### Calculated lattice parameter a and Fermi velocity for crystals with the Heusler structure

The table lists lattice parameter a and Fermi velocity for 18 crystals with the Heusler structure. All values were calculated with r2SCAN+rVV10 in VASP.

| crystal | a (Å) | mean Fermi velocity (×10⁵ m/s) |
|---|---|---|
| AlRu2W | 6.08 | 2.512 |
| Lu2MgAl | 7.15 | 4.936 |
| Zn2AgAu | 6.26 | 14.921 |
| AlOs2Mo | 6.11 | 3.643 |
| Li2AlAg | 6.21 | 11.130 |
| NiAg2Sn | 6.42 | 6.953 |
| Lu2MgIn | 7.31 | 4.217 |
| TiAlRu2 | 6.05 | 3.448 |
| HfAlNi2 | 6.02 | 4.071 |
| LiCo2Ge | 5.53 | 5.198 |
| Ni2AuSn | 6.11 | 7.161 |
| LiPd2Ge | 6.01 | 7.619 |
| Lu2MgGa | 7.09 | 4.479 |
| ZrZnAg2 | 6.53 | 6.046 |
| LiAl2Pt | 6.04 | 10.388 |
| TiNbMo2 | 6.38 | 5.143 |
| Lu2MgTa | 7.17 | 1.854 |
| TiNbSi2 | 6.25 | 3.679 |

Sorting by lattice parameter a gives no clear order in Fermi velocity. The two look unrelated in this set. The Fermi velocity ranges from 1.854 ×10⁵ m/s for Lu2MgTa to 14.921 ×10⁵ m/s for Zn2AgAu. The mean Fermi velocity is 9.762 ×10⁵ m/s for the 4 crystals that contain silver, and 4.882 ×10⁵ m/s for the others. In the series Lu2MgAl 4.936 ×10⁵ m/s, Lu2MgGa 4.479 ×10⁵ m/s, Lu2MgIn 4.217 ×10⁵ m/s, one element moves down its group. The Fermi velocity falls steadily.